### Comparing sheets that contain sulfur by minimum direct gap and effective hole mass

The table brings together 7 sheets that contain sulfur and their minimum direct gap and effective hole mass, every figure the result of a calculation with SCAN, run in VASP 6.6.1. Each structure had first been relaxed with r2SCAN+D3(BJ), a separate method from that used for the calculations themselves.

| crystal | form | minimum direct gap (eV) | hole mass (mₑ) |
|---|---|---|---|
| MoSeS | 2 layers | 1.0 | 1.28 |
| WMoSe2S2 | 2 layers | 1.1 | 1.20 |
| HfPt2S6 | 2 layers | 1.7 | 1.00 |
| WS2 | 2 layers | 1.9 | 0.94 |
| W2MoS6 | single layer | 1.8 | 0.53 |
| Sn4Se7S | 2 layers | 1.1 | 0.35 |
| Bi2Sb2Te5S | 2 layers | 0.6 | 0.35 |

Plotting the minimum direct gap against the effective hole mass for these crystals would give a scatter with no clear trend.